### Density of states near the Fermi level and work function across films with (110) faces

The table below lists 10 films with (110) faces with their density of states near the Fermi level and work function, all calculated with WC in GPAW. The crystal structures were relaxed with PBEsol beforehand, and these calculations use those geometries.

| crystal | crystal structure | film | DOS within 0.2 eV of the Fermi level (states/eV per atom) | work function (eV) |
|---|---|---|---|---|
| FeCoSi4(110) | – | 8 Å, Co at the surface | 0.77 | 4.91 |
| Si(110) | I4_1/amd | 6.7 Å | 0.44 | 4.89 |
| Ga2RhRu(110) | Heusler | 10.6 Å | 0.48 | 4.81 |
| Mo(110) | bcc | 6.6 Å | 1.00 | 4.79 |
| MnZn(110) | CsCl type | 6.2 Å | 0.87 | 4.74 |
| Zn2AgAu(110) | Heusler | 6.6 Å | 0.36 | 4.72 |
| Al2NiCu(110) | P4/mmm | 6.1 Å | 0.41 | 4.71 |
| AlGaAu(110) | half-Heusler | 10.6 Å | 0.32 | 4.58 |
| WMoN(110) | I4_1md | 6.0 Å | 0.81 | 4.28 |
| ZrN(110) | rock salt | 8.0 Å | 0.49 | 2.78 |

AlGaAu(110) sits at the low end with a density of states near the Fermi level of 0.32 states/eV per atom, and Mo(110) at the high end with 1.00 states/eV per atom. In this table the density of states near the Fermi level and the work function show no clear relation.